For 10 crystals that contain titanium, the minimum optical phonon frequency and Fermi velocity listed here were calculated with BEEF-vdW, using VASP 6.6.1.

```
crystal,min. optical phonon at Γ (cm⁻¹),mean Fermi velocity (×10⁵ m/s)
TiNi3 (Cu3Au type),195,1.6
Ti3Sn (Cu3Au type),158,1.9
TiCu3 (Cu3Au type),125,2.4
TiNbAlW (P4mm),152,2.7
TiPd (Pmma),72,2.7
TiAlWMo (P4mm),174,2.8
TiTaAlW (P4mm),129,2.8
TiCu2 (P6/mmm),70,3.7
TiIr3 (Cu3Au type),125,4.5
TiAl3 (Cu3Au type),260,5.1
```

Between TiNi3 and TiAl3 lies the full spread in Fermi velocity, from 1.6 ×10⁵ m/s to 5.1 ×10⁵ m/s. Here the minimum optical phonon frequency and the Fermi velocity appear to vary independently of each other.